### Transverse speed of sound, bulk modulus, Poisson's ratio and shear modulus for a set of crystals of three elements

The transverse speed of sound, bulk modulus, Poisson's ratio and shear modulus of 10 crystals of three elements are collected here. Each value is the result of a calculation with MACE-MPA-0 in MACE 0.3.16.

```
crystal                transverse speed of sound (km/s)  bulk modulus (GPa)  Poisson's ratio  shear modulus (GPa)
Na4ClF3 (Pm-3m)                                    2.85                35.5             0.28                 18.8
AlSb3P4 (Pmm2)                                     2.03                44.2             0.31                 19.3
ScAlAu (half-Heusler)                              1.74                68.3             0.36                 21.1
AlInP2 (R3m)                                       3.21                84.3             0.31                 37.1
Al3NiAg (R3m)                                      2.44                94.8             0.35                 31.7
Hf5As5O2 (C2/m)                                    2.19               122.6             0.32                 50.2
TiAlRu (I4mm)                                      3.26               148.2             0.30                 69.9
Al2CoPt (P4/mmm)                                   2.67               195.3             0.34                 68.8
FeCoB (Pbcm)                                       4.29               233.8             0.24                146.1
VMo2N3 (Cmc2_1)                                    4.37               345.6             0.30                155.9
```

In most pairs of crystals, the one with the higher Poisson's ratio has the lower transverse speed of sound. Al2CoPt and AlSb3P4 go against this. Although Al2CoPt has the higher Poisson's ratio of the two (0.34 and 0.31), its transverse speed of sound of 2.67 km/s is higher than the 2.03 km/s of AlSb3P4. ScAlAu has the highest Poisson's ratio in the table, 0.36. The lowest Poisson's ratio belongs to FeCoB, at 0.24.